Calculated volumes per atom for crystals of space group I-42d

None of the values in this table are measured. The volumes per atom of these 13 crystals of space group I-42d come from PET-MAD-S 1.6 calculations carried out in UPET 0.3.1. The mean atomic mass in the table is not a calculated result. It follows directly from the chemical formula.

| crystal | mean atomic mass (u) | volume per atom (Å³) |
|---|---|---|
| CdSnSb2 | 118.7 | 34.89 |
| ZnCdTe2 | 108.2 | 31.67 |
| LiAlTe2 | 72.3 | 30.04 |
| CdSnAs2 | 95.2 | 28.37 |
| SnS2 | 60.9 | 28.21 |
| AlInP2 | 50.9 | 22.93 |
| SiPbP2 | 74.3 | 22.89 |
| ZnSnP2 | 61.5 | 22.67 |
| AlCuSe2 | 62.1 | 21.63 |
| Ge2SnN4 | 45.7 | 12.45 |
| ScAlN2 | 25.0 | 12.32 |
| Zn2SiO4 | 31.8 | 11.30 |
| CuAsN2 | 41.6 | 11.00 |

You will see that volume per atom and mean atomic mass tend to rise together: where the volume per atom is larger, the mean atomic mass is mostly higher as well. The tendency does not hold everywhere. Take AlInP2 and AlCuSe2: AlInP2 has the larger volume per atom, 22.93 Å³ against 21.63 Å³, but its mean atomic mass of 50.9 u is lower than the 62.1 u of AlCuSe2. It helps to group the crystals. Those that contain nitrogen, 3 in all, have a mean volume per atom of 11.92 Å³, while the others come to 25.46 Å³.